This table reports the ionisation energy and minimum direct gap of 16 films with (010) faces, calculated with revPBE using GPAW. The geometries used here come from an earlier relaxation with PBE.

| crystal | crystal structure | film | ionisation energy (eV) | minimum direct gap (eV) |
|---|---|---|---|---|
| TiSiO4(010) | Cmmm | 12.7 Å | 7.50 | 1.2 |
| TiGeO4(010) | Cmmm | 16.3 Å | 7.47 | 1.1 |
| ZrTiO4(010) | P2_12_12 | 10.3 Å | 6.60 | 2.9 |
| ZnGeN2(010) | Pna2_1 | 9.7 Å | 5.91 | 1.6 |
| Zr2SnO6(010) | – | 8 Å, Sn at the surface | 5.71 | 1.8 |
| Ta2O5(010) | Pmmn | 13.1 Å | 5.48 | 1.9 |
| AlGaInP3(010) | Cm | 8.0 Å | 5.42 | 1.7 |
| AlIn3P4(010) | Cm | 4.1 Å | 5.41 | 2.2 |
| AlGa2N3(010) | Imm2 | 4.8 Å | 5.23 | 1.9 |
| SnS(010) | Pnma | 8.1 Å | 5.00 | 1.2 |
| Zr2TiO6(010) | – | 8 Å, Ti at the surface | 4.90 | 2.3 |
| Ge2TeS(010) | Cm | 12.1 Å | 4.81 | 1.1 |
| Sb4Te5Se(010) | C2/m | 4.2 Å | 4.61 | 1.5 |
| Si2GeSn3(010) | Imm2 | 8.6 Å, H-capped | 4.09 | 0.3 |
| Zr2HfO6(010) | – | 8 Å, Hf at the surface | 3.70 | 1.9 |
| ZrO2(010) | – | 8 Å, Zr at the surface | 3.54 | 2.0 |

- With 2.9 eV, ZrTiO4(010) shows the largest minimum direct gap in the table, while the smallest minimum direct gap, 0.3 eV, belongs to Si2GeSn3(010).
- For these entries, knowing the ionisation energy does not allow the minimum direct gap to be judged in any clear way.
- Despite nearly equal ionisation energy (4.90 eV for Zr2TiO6(010), 4.81 eV for Ge2TeS(010)), these two crystals differ clearly in minimum direct gap (2.3 eV and 1.1 eV).